Calculations with SOGGA in VASP 6.6.1 give the mean nearest-neighbour distances of the 10 crystals of two elements shown in the table. Note on the columns: the mean atomic mass is obtained from the formula, not from the calculations.

| crystal | structure | mean atomic mass (u) | mean nearest-neighbour distance (Å) |
|---|---|---|---|
| LuSe | rock salt | 127 | 2.769 |
| ZnTe | P6_422 | 96 | 2.649 |
| LuS | rock salt | 104 | 2.647 |
| MgSe | zinc blende | 52 | 2.566 |
| IrGe | Pnma | 132 | 2.478 |
| NiCu | WC type | 61 | 2.460 |
| PtS | P4_2/mmc | 114 | 2.298 |
| CoSi | Pnma | 44 | 2.253 |
| CoO | rock salt | 37 | 2.075 |
| TiO2 | I4_1/amd | 27 | 1.928 |

The mean nearest-neighbour distance and the mean atomic mass tend to rise together: where the mean nearest-neighbour distance is larger, the mean atomic mass is usually higher too. An exception: ZnTe has a larger mean nearest-neighbour distance than IrGe (2.649 Å and 2.478 Å), but the mean atomic mass of ZnTe, 96 u, is lower than that of IrGe, 132 u. Although the mean nearest-neighbour distance of IrGe (2.478 Å) nearly equals that of NiCu (2.460 Å), the mean atomic mass differs clearly, 132 u for IrGe and 61 u for NiCu. The largest mean nearest-neighbour distance in the table belongs to LuSe, with 2.769 Å. The smallest belongs to TiO2, with 1.928 Å.